**Values of defect formation energy, gap between filled and empty levels, maximum shift of a host atom and outward shift of the neighbours in point defects in crystals that contain sulfur**

The table below lists the defect formation energy, gap between filled and empty levels, maximum shift of a host atom and outward shift of the neighbours of 8 point defects in crystals that contain sulfur, all calculated with PBE+D3(BJ) in VASP.

| crystal | crystal structure | defect | defect formation energy (eV) | gap between filled and empty levels (eV) | max. shift of a host atom (Å) | mean outward shift of neighbours (Å) |
|---|---|---|---|---|---|---|
| Ga8Se7S | P1 | Se vacancy (site 6 of 7), cell of 31 atoms | 2.851 | 0.211 | 0.22 | −0.2 |
| PtSnSe2S2 | P3m1 | Se-on-Sn antisite, cell of 24 atoms | 2.108 | 0.151 | 0.02 | 0.0 |
| WMoSe2S2 | P3m1 | Mo-on-W antisite, cell of 24 atoms | −0.300 | 0.727 | 0.01 | 0.0 |
| ZrHf2SeS5 | P3m1 | Zr-on-Hf antisite (next to 6 S), cell of 36 atoms | 0.103 | 0.355 | 0.02 | 0.0 |
| Hf2TiSe3S3 | P3m1 | S vacancy (site 2 of 3), cell of 35 atoms | 4.194 | 0.000 | 0.04 | 0.0 |
| Al2SeS | R3m | Se-on-S antisite (site 2 of 2), cell of 32 atoms | 0.503 | 1.188 | 0.05 | 0.0 |
| WMoTeS3 | P3m1 | Te-on-S antisite (site 1 of 3), cell of 24 atoms | 1.253 | 0.445 | 0.07 | 0.1 |
| W4Se3S5 | P3m1 | Se-on-W antisite (site 3 of 4), cell of 36 atoms | 5.098 | 0.000 | 0.22 | 0.2 |

The gap between filled and empty levels and the defect formation energy mostly move in opposite directions here, with a larger gap between filled and empty levels usually meaning a lower defect formation energy. Compare the Se vacancy in Ga8Se7S with the Se-on-Sn antisite in PtSnSe2S2: the gap between filled and empty levels is 0.211 eV for the Se vacancy in Ga8Se7S and 0.151 eV for the Se-on-Sn antisite in PtSnSe2S2, so the Se vacancy in Ga8Se7S has the larger gap between filled and empty levels. Even so, its defect formation energy of 2.851 eV is higher than the 2.108 eV of the Se-on-Sn antisite in PtSnSe2S2. The Se-on-W antisite in W4Se3S5 has the highest defect formation energy in the table, at 5.098 eV. The lowest defect formation energy belongs to the Mo-on-W antisite in WMoSe2S2, at −0.300 eV. We treat the defects as neutral, and the energies assume atoms are exchanged with the pure elements.